This table holds calculated work function, density of states near the Fermi level and surface energy for 11 films that contain hafnium. The method is PBEsol, the program VASP.

```
crystal,crystal structure,film,work function (eV),DOS within 0.2 eV of the Fermi level (states/eV per atom),surface energy (J/m²)
HfW(110),CsCl type,11.6 Å,4.407,1.365,2.3
HfNiSiGe(010),P2_1/m,5.5 Å,4.454,0.718,1.8
HfSi2(100),Cmcm,5.5 Å,4.594,0.705,2.2
Hf2NiRu(110),P4/mmm,4.5 Å,3.968,0.611,1.9
HfAlNi(10-10),P-62m,17.7 Å,3.969,0.534,2.4
ZrHfN2(10-10),R-3m,4.6 Å,3.878,0.414,2.9
ZrHf2WC4(010),C2/m,8.0 Å,3.500,0.311,3.3
HfH2(100),I4/mmm,5.2 Å,2.769,0.300,2.2
HfNbC2(110),P4/mmm,6.8 Å,3.441,0.268,1.7
Hf2TiC3(001),Immm,9.6 Å,3.342,0.258,3.8
Hf5TiC6(100),C2/m,14.5 Å,3.614,0.256,3.9
```

The work function ranges from 2.769 eV for HfH2(100) to 4.594 eV for HfSi2(100). Crystals with a higher density of states near the Fermi level mostly have a larger work function as well.

HfH2(100) and Hf5TiC6(100) run against this: HfH2(100) has the higher density of states near the Fermi level (0.300 states/eV per atom against 0.256 states/eV per atom), yet its work function is smaller (2.769 eV against 3.614 eV). HfW(110) and HfSi2(100) also run against the tendency, since the density of states near the Fermi level is higher for HfW(110) (1.365 states/eV per atom against 0.705 states/eV per atom) but the work function of HfW(110) (4.407 eV) is smaller than that of HfSi2(100) (4.594 eV). For the 4 crystals that contain carbon, the mean work function is 3.474 eV. For the rest it is 4.006 eV.